**Results on change in volume per atom, substitution energy, maximum atomic spin moment and distance to the site's neighbours for silicon-doped crystals**

For 6 silicon-doped crystals, the change in volume per atom, substitution energy, maximum atomic spin moment and distance to the site's neighbours have been calculated with rVV10, using the unnamed plane-wave code. The results are collected in the table below.

| crystal | crystal structure | defect | change in volume (%) | substitution energy (eV) | max. spin moment of an atom (μB) | mean distance to neighbours (Å) |
|---|---|---|---|---|---|---|
| SbAsSe3 | Pnma | Si-doped, cell of 40 atoms | -0.6 | 0.812 | 0.17 | 2.687 |
| Sb2S3 | Pnma | Si-doped, cell of 40 atoms | -0.4 | 0.565 | 0.23 | 2.191 |
| PdN2O6 | P2_1/c | Si-doped, cell of 36 atoms | 2.8 | -4.523 | 0.41 | 1.584 |
| TiPBr | P3m1 | Si-doped, cell of 27 atoms | -0.5 | 2.313 | 0.15 | 2.553 |
| BN | P-6m2 | Si-doped, cell of 48 atoms | 10.5 | 8.201 | 0.12 | 1.920 |
| Bi2Te2S | R-3m | Si-doped, cell of 35 atoms | -1.4 | 1.434 | 0.18 | 2.986 |

The substitution energy ranges from -4.523 eV for Si-doped PdN2O6 to 8.201 eV for Si-doped BN. Crystals with a larger maximum atomic spin moment tend to have a lower substitution energy, although the relation is not strict. Si-doped Bi2Te2S and Si-doped SbAsSe3 form an exception: the larger maximum atomic spin moment belongs to Si-doped Bi2Te2S (0.18 μB, compared with 0.17 μB), whereas its substitution energy (1.434 eV) is higher than that of Si-doped SbAsSe3 (0.812 eV). Each defect is taken to be neutral, and its energy refers to exchange of atoms with the pure elements.